The mean nearest-neighbour distance, surface energy and electron affinity shown below were not measured but calculated, with r2SCAN+D3(BJ) in the unnamed code, for 9 films with (110) faces.

\begin{tabular}{lrrrrr}
\hline
crystal & crystal structure & film & mean nearest-neighbour distance (Å) & surface energy (J/m²) & electron affinity (eV) \\
\hline
SrCaSbI(110) & P4/mmm & 9.9 Å & 3.18 & 0.37 & 2.85 \\
MgHgTe2(110) & I-42d & 11.4 Å & 2.76 & 0.37 & 3.81 \\
GaAlP2(110) & I-42d & 9.6 Å & 2.33 & 1.14 & 4.46 \\
BeSnP2(110) & I-42d & 7.6 Å & 2.23 & 1.16 & 4.56 \\
CdF2(110) & fluorite & 3.8 Å & 2.22 & 0.70 & 4.13 \\
Li2ClF(110) & P4/mmm & 7.1 Å & 2.12 & 0.08 & 0.69 \\
SnO2(110) & rutile & 10.2 Å & 2.01 & 1.58 & 6.23 \\
ZnO(110) & P4\_2/mnm & 13.7 Å & 1.91 & 1.31 & 4.64 \\
IrO2(110) & I4\_1/amd & 5.5 Å & 1.86 & 1.89 & 5.46 \\
\hline
\end{tabular}

Reading down the column, we find that the electron affinity is largest for SnO2(110), at 6.23 eV, and smallest for Li2ClF(110), at 0.69 eV. There is a clear trend between the surface energy and the electron affinity. On the whole, the crystals with a higher surface energy also show a larger electron affinity. Not every pair follows the trend, however. IrO2(110) has a higher surface energy than SnO2(110), with 1.89 J/m² compared with 1.58 J/m², but its electron affinity of 5.46 eV is smaller than the 6.23 eV of SnO2(110). If we separate the crystals that contain oxygen from the others, we find a mean electron affinity of 5.44 eV for these 3 and 3.42 eV for the remaining ones.